The table lists mean nearest-neighbour distance, formation energy and density for 9 crystals of space group R3, calculated with PBEsol in VASP. The mean atomic mass is taken from the formula, not computed.

\begin{tabular}{lrrrr}
\hline
crystal & mean nearest-neighbour distance (Å) & formation energy (eV/atom) & mean atomic mass (u) & density (g/cm³) \\
\hline
ScAlGaInS6 & 2.43 & -1.0120 & 44.9 & 3.8 \\
AlFe3O6 & 1.89 & -1.7418 & 29.1 & 5.1 \\
Li2V2Te3O3 & 2.19 & -1.2681 & 54.7 & 5.2 \\
Zr3Sn3N8 & 2.05 & -0.6162 & 53.0 & 5.7 \\
Na2HfMoO6 & 2.02 & -2.5190 & 41.6 & 5.8 \\
ZnCuGe2O6 & 1.90 & -1.4453 & 37.0 & 6.2 \\
FeNi3Si4 & 2.32 & -0.5979 & 43.0 & 6.5 \\
GdAlGa2O6 & 1.95 & -2.6052 & 42.0 & 6.7 \\
TiAl9Ni2Pt3 & 2.49 & -0.6372 & 66.2 & 7.0 \\
\hline
\end{tabular}

A larger mean nearest-neighbour distance generally goes with a higher mean atomic mass here, though not in every case. The tendency fails for ScAlGaInS6 compared with Li2V2Te3O3. Its mean nearest-neighbour distance is larger (2.43 Å against 2.19 Å), but its mean atomic mass is lower (44.9 u against 54.7 u). Likewise, FeNi3Si4 has a larger mean nearest-neighbour distance than Zr3Sn3N8 (2.32 Å vs. 2.05 Å), while its mean atomic mass is lower (43.0 u vs. 53.0 u). The mean nearest-neighbour distance ranges from 1.89 Å for AlFe3O6 to 2.49 Å for TiAl9Ni2Pt3. Calculations of this kind do not show whether all of these crystals can be made. Some exist only on paper.